# Elastic constant C33, elastic constant C44, Debye temperature and Poisson's ratio in a set of crystals that contain beryllium

The table gives the elastic constant C33, elastic constant C44, Debye temperature and Poisson's ratio of 18 crystals that contain beryllium, all of which I computed at the MACE-MPA-0 level using MACE.

| crystal | C33 (GPa) | C44 (GPa) | elastic Debye temperature (K) | Poisson's ratio |
|---|---|---|---|---|
| BeGeN2 (I-42d) | 313.54 | 203.93 | 850.70 | 0.207 |
| MgBe3O4 (I-42m) | 215.27 | 134.11 | 939.64 | 0.266 |
| BePbN2 (I-42d) | 200.86 | 95.09 | 419.61 | 0.304 |
| Be3HgSeS3 (P3m1) | 181.49 | 32.03 | 354.56 | 0.289 |
| Be2CdHgS4 (P3m1) | 160.37 | 21.52 | 275.39 | 0.329 |
| BeCuO2 (I-42d) | 148.65 | 74.91 | 527.86 | 0.344 |
| BeCdSeS (P3m1) | 147.18 | 24.54 | 270.66 | 0.325 |
| BeHg2SeS2 (P3m1) | 131.97 | 10.37 | 170.79 | 0.377 |
| Mn2BeSeS2 (P3m1) | 121.95 | 9.98 | 236.15 | 0.341 |
| Be2Cd4Se3S3 (P3m1) | 121.37 | 16.46 | 224.44 | 0.358 |
| ZnBeSi2As4 (I-42m) | 111.04 | 49.96 | 354.95 | 0.291 |
| BaBe2P2 (I4/mmm) | 109.35 | 31.98 | 387.36 | 0.269 |
| Be2GeSnSb4 (I-4) | 85.45 | 32.88 | 238.89 | 0.315 |
| Mg4BeSe5 (I-4) | 71.69 | 29.99 | 297.29 | 0.311 |
| BeCdSn2As4 (I-42m) | 71.41 | 30.86 | 230.33 | 0.331 |
| BeCdPb2As4 (I-42m) | 62.57 | 22.41 | 179.92 | 0.361 |
| BeCd4Se5 (I-4) | 60.80 | 23.62 | 199.63 | 0.335 |
| BeAg2SnSe4 (I-4) | 58.88 | 22.05 | 197.85 | 0.346 |

As a rule, though not without exceptions, the crystals with a higher Poisson's ratio are those whose Debye temperature is lower. Compare BeCuO2 and Be2GeSnSb4. The Poisson's ratio of BeCuO2 is higher (0.344 against 0.315), but its Debye temperature is higher (527.86 K against 238.89 K), contrary to the tendency.